**Minimum direct gaps: crystals of three elements**

We calculated the minimum direct gaps of 9 crystals of three elements with LDA, using FLEUR. The table collects the results. All structures were first relaxed with PBEsol. The calculations here then started from them. The mean atomic mass is read off the formula. It is not an output of the calculations.

```
crystal         mean atomic mass (u)  minimum direct gap (eV)
Ba2IN (R-3m)                   103.9                     0.97
NaBiS2 (R-3m)                   74.0                     1.49
Sr2BrN (R-3m)                   67.3                     1.81
NaAuO2 (Cmcm)                   63.0                     1.51
FeRuS4 (P2/m)                   47.5                     1.01
Ge3SnO8 (Immm)                  38.7                     1.14
NaSbO3 (R-3)                    38.5                     2.87
Sc3InN4 (R-3m)                  38.2                     1.55
Sc6InN7 (R-3m)                  34.5                     1.05
```

The minimum direct gap ranges from 0.97 eV for Ba2IN up to 2.87 eV for NaSbO3. No clear link between the mean atomic mass and the minimum direct gap shows up in these rows. If we group by whether the crystals contain sodium, the 3 that do average 1.96 eV in minimum direct gap, and the others 1.25 eV. Ge3SnO8 and NaSbO3 have nearly the same mean atomic mass, 38.7 u and 38.5 u, but clearly different minimum direct gaps: 1.14 eV against 2.87 eV.